A table of energy of the first bright exciton, exciton binding energy and refractive index at 589 nm with excitons for crystals that contain niobium

Calculations with HSE06+BSE in VASP provide the energy of the first bright exciton, exciton binding energy and refractive index at 589 nm with excitons of the 13 crystals that contain niobium gathered in the table below. The geometries on which these values rest were obtained earlier by relaxation with r2SCAN. Of the quantities in the table, only the mean atomic mass is not a calculated result, being given by the formula of each crystal.

| crystal | first bright exciton (eV) | binding energy of the lowest direct exciton (eV) | refractive index at 589 nm, with excitons | mean atomic mass (u) |
|---|---|---|---|---|
| Ba2Nb2O7 (C2/m) | 4.38 | 1.7 | 1.895 | 52.04 |
| Ca2Nb2O7 (C2/m) | 4.35 | 1.6 | 1.976 | 34.36 |
| Ba3Nb2O8 (R-3m) | 5.09 | 1.2 | 1.994 | 55.83 |
| Ba3TaNbO8 (R3m) | 5.07 | 1.2 | 1.984 | 62.60 |
| YNbO4 (C2/m) | 4.42 | 1.1 | 2.117 | 40.97 |
| NbInO4 (C2/m) | 4.57 | 1.0 | 2.158 | 45.29 |
| Sr2NbInO6 (Fm-3m) | 4.78 | 1.0 | 2.189 | 47.90 |
| LiNbO3 (R-3) | 4.54 | 1.0 | 2.215 | 29.57 |
| NbAlO4 (P2/c) | 4.29 | 0.7 | 2.295 | 30.65 |
| ScNbO4 (I4_1/a) | 4.63 | 0.7 | 2.372 | 33.64 |
| ScNbO4 (P2/c) | 4.65 | 0.6 | 2.348 | 33.64 |
| TaNbIn2O8 (P2) | 4.57 | 0.6 | 2.271 | 52.62 |
| NbInO4 (P2/c) | 4.46 | 0.5 | 2.326 | 45.29 |

Comparing the exciton binding energy with the refractive index at 589 nm with excitons, one finds that a larger exciton binding energy goes with a lower refractive index at 589 nm with excitons in most of the table. Compare ScNbO4 (I4_1/a) and TaNbIn2O8. Although the exciton binding energy of ScNbO4 (I4_1/a) is larger (0.7 eV against 0.6 eV), its refractive index at 589 nm with excitons (2.372) is higher than the 2.271 of TaNbIn2O8. The highest refractive index at 589 nm with excitons in the table belongs to ScNbO4 (I4_1/a) and the lowest to Ba2Nb2O7, the two values being 2.372 and 1.895.

These results do not establish that each crystal can be made, since calculations of this kind cannot show that. Some of the crystals exist only on paper.